**Calculated longitudinal speed of sound, Debye temperature, density of states near the Fermi level and shear modulus for crystals of two elements**

This table holds calculated longitudinal speed of sound, Debye temperature, density of states near the Fermi level and shear modulus for 14 crystals of two elements. The calculations used PBEsol and were run in the unnamed code.

| crystal | longitudinal speed of sound (km/s) | elastic Debye temperature (K) | DOS within 0.2 eV of the Fermi level (states/eV per atom) | shear modulus (GPa) |
|---|---|---|---|---|
| In6Rh (P4/mmm) | 2.9 | 96.2 | 0.5 | 5 |
| Th2Cu (I4/mcm) | 3.3 | 192.8 | 1.1 | 34 |
| Al5Cu (C2/m) | 6.3 | 421.4 | 0.4 | 35 |
| In2Ir (P4/mmm) | 3.9 | 246.5 | 0.3 | 47 |
| Ta3Nb2 (I4/mmm) | 4.5 | 263.0 | 1.5 | 57 |
| Pt2B (Pnnm) | 4.4 | 271.8 | 0.2 | 62 |
| Ni5Sn (R32) | 5.5 | 397.1 | 1.3 | 71 |
| V2Co (I4/mcm) | 6.6 | 455.0 | 1.1 | 71 |
| BePd (CsCl type) | 5.7 | 431.2 | 0.4 | 72 |
| IrGe (C2/m) | 4.8 | 339.3 | 0.4 | 91 |
| LiPt8 (I4/mmm) | 4.4 | 307.7 | 1.0 | 101 |
| RhMo (P4/mmm) | 6.6 | 508.5 | 0.5 | 160 |
| MnB (I4_1/amd) | 8.6 | 849.2 | 0.7 | 181 |
| TaC (rock salt) | 6.7 | 591.0 | 0.3 | 228 |

The density of states near the Fermi level is highest for Ta3Nb2 (1.5 states/eV per atom) and lowest for Pt2B (0.2 states/eV per atom). There is no clear trend linking the density of states near the Fermi level to the shear modulus in these results.